Calculated density and volume per atom of crystals that contain carbon

This table collects revPBE+D3(BJ) results for the density and volume per atom of 17 crystals that contain carbon. I performed the calculations with CP2K 2026.2.

| crystal | structure | density (g/cm³) | volume per atom (Å³) |
|---|---|---|---|
| GePb4C3 | P-4m2 | 8.86 | 21.968 |
| In2TeC | R3m | 6.24 | 24.547 |
| CO2 | I-42d | 3.13 | 7.771 |
| SiGe2C | P-4m2 | 4.75 | 16.183 |
| KCaCO3F | P-6m2 | 2.55 | 14.693 |
| Ba2Ag2CS | P-6m2 | 6.30 | 23.474 |
| CsBC7 | Amm2 | 2.82 | 14.916 |
| Ba2Ag2SeC | P-6m2 | 6.52 | 24.696 |
| In6TeC3S2 | Cm | 5.76 | 22.025 |
| SnC3 | P-6m2 | 4.37 | 14.699 |
| GeC | zinc blende | 5.94 | 11.839 |
| GeSn3C2 | P3m1 | 6.34 | 19.776 |
| In6Te2C3S | Cm | 5.99 | 23.368 |
| KCdCO3F | P-6m2 | 3.76 | 14.538 |
| Ge2CO2 | I-4m2 | 5.24 | 11.986 |
| Ba2Ag2TeC | P-6m2 | 6.51 | 26.785 |
| CsRbB2C14 | Imm2 | 2.61 | 14.446 |

In terms of density, GePb4C3 (8.86 g/cm³) and KCaCO3F (2.55 g/cm³) mark the two ends of the set. As a rule, though not without exceptions, the crystals with a larger volume per atom are also those whose density is higher. Compare CsBC7 and GeC. The volume per atom of CsBC7 is larger (14.916 Å³ against 11.839 Å³), but its density is lower (2.82 g/cm³ against 5.94 g/cm³), contrary to the tendency. Throughout, density is taken as the mean atomic mass (in u) divided by the volume per atom (in Å³), times 1.6605, which gives g/cm³. Among the crystals, 4 contain oxygen. Their mean density is 3.67 g/cm³, compared with 5.62 g/cm³ for the others. GePb4C3 and In6TeC3S2 have nearly the same volume per atom (21.968 Å³ and 22.025 Å³) but clearly different densities (8.86 g/cm³ and 5.76 g/cm³).

I stress that calculations of this kind cannot tell whether every crystal here can be synthesised. Some are known only on paper.